This table holds calculated densities of states near the Fermi level for 16 crystals that contain carbon. The calculations were done in GPAW at the rSCAN level. Structural relaxation was done beforehand, with r2SCAN. Mind that the mean atomic mass is not calculated here. It is fixed by the chemical formula.

| crystal | structure | mean atomic mass (u) | DOS within 0.2 eV of the Fermi level (states/eV per atom) |
|---|---|---|---|
| SiC | NiAs type | 20 | 0.08 |
| SiC | rock salt | 20 | 0.10 |
| SnC5 | P3m1 | 30 | 0.14 |
| Lu3TlC | Pm-3m | 148 | 0.08 |
| SiC | Cm | 20 | 0.15 |
| SiC | WC type | 20 | 0.26 |
| Ge2C | P3m1 | 52 | 0.14 |
| Si3Ge3SnC | P3m1 | 54 | 0.04 |
| Zr3C2 | P6_3/mmc | 60 | 0.24 |
| Si3Ge3PbC | P3m1 | 65 | 0.07 |
| Hf2WSiC4 | P3m1 | 77 | 0.36 |
| Si7C | Amm2 | 26 | 0.06 |
| ZrNbCN | P4/mmm | 53 | 0.36 |
| Hf2TlC | P6_3/mmc | 143 | 0.23 |
| ZrSi3Ge3C | P3m1 | 51 | 0.06 |
| HfC | P6_3/mmc | 95 | 0.07 |

Sorting the crystals by mean atomic mass does not bring the density of states near the Fermi level into any recognisable order. Two crystals of nearly equal mean atomic mass, Ge2C at 52 u and ZrNbCN at 53 u, have a clearly different density of states near the Fermi level, namely 0.14 states/eV per atom and 0.36 states/eV per atom.